Maximum atomic spin moments of crystals that contain iron, calculated values

For 10 crystals that contain iron, the maximum atomic spin moments given below were calculated at the r2SCAN+rVV10 level using the unnamed code. The crystal structures had been relaxed beforehand with PBEsol. The mean atomic mass requires no calculation beyond the formula and is given for reference. It should be borne in mind that such calculations do not show whether every crystal listed can be synthesised. Some are known only as computed structures.

```
crystal              mean atomic mass (u)  max. spin moment of an atom (μB)
KLaTaFeO6 (P4mm)                    51.08                              3.77
MnFe3CoNi3 (Amm2)                   57.19                              3.50
MnFeNi6 (Cmmm)                      57.87                              3.50
GaFe3 (Cu3Au type)                  59.31                              2.56
BiFeO3 (R3m)                        62.56                              3.52
BiFeO3 (C2/m)                       62.56                              3.75
La2Fe3Ru3Si4 (P2/m)                 71.74                              2.04
GdFe5 (P6/mmm)                      72.75                              6.73
Lu2Fe3Ru3Si4 (P2/m)                 77.75                              1.98
MnFe4Pt5 (P2/m)                    125.37                              3.87
```

Comparing maximum atomic spin moment with mean atomic mass across the table reveals no clear trend. Of all entries, the maximum atomic spin moment is largest for GdFe5, at 6.73 μB, and smallest for Lu2Fe3Ru3Si4, at 1.98 μB.